We calculated the minimum direct gaps for 12 crystals that contain oxygen, using PBEsol+D3(BJ) in GPAW 26.7.0, and collected the results in the table that follows. The crystal structures were relaxed beforehand with PBE, and these calculations start from those structures. Keep in mind that the mean atomic mass is fixed by the formula and isn't calculated.

\begin{tabular}{lrrr}
\hline
crystal & structure & mean atomic mass (u) & minimum direct gap (eV) \\
\hline
SiO2 & Fd-3m & 20 & 5.463 \\
Li2AlGaO4 & C2/m & 22 & 4.667 \\
SiGeO4 & C222\_1 & 27 & 4.204 \\
SiGeN2O & P2\_1 & 29 & 3.615 \\
Mg3ZnO4 & Pm-3m & 25 & 3.117 \\
Si2SnO6 & C222 & 30 & 3.115 \\
NaHO & Cmcm & 13 & 2.772 \\
SiGeO4 & Cmmm & 27 & 2.430 \\
Au2SbAsO8 & C2 & 60 & 1.857 \\
SnSiO4 & Cmmm & 35 & 1.756 \\
Au2AsPO8 & C2 & 52 & 1.662 \\
SnO2 & rutile & 50 & 0.579 \\
\hline
\end{tabular}

SiO2 comes out with the largest minimum direct gap in the table, 5.463 eV, while SnO2 has the smallest, 0.579 eV. If you sort by mean atomic mass, the minimum direct gaps tend to drop as you go, so a higher mean atomic mass mostly goes with a smaller minimum direct gap. The tendency does not hold for every pair. SiGeO4 (C222_1) has the higher mean atomic mass (27 u against 13 u for NaHO), yet its minimum direct gap of 4.204 eV is larger than that of NaHO, at 2.772 eV. Averaged over the 3 crystals that contain tin, the minimum direct gap is 1.817 eV. For the remaining ones it is 3.310 eV.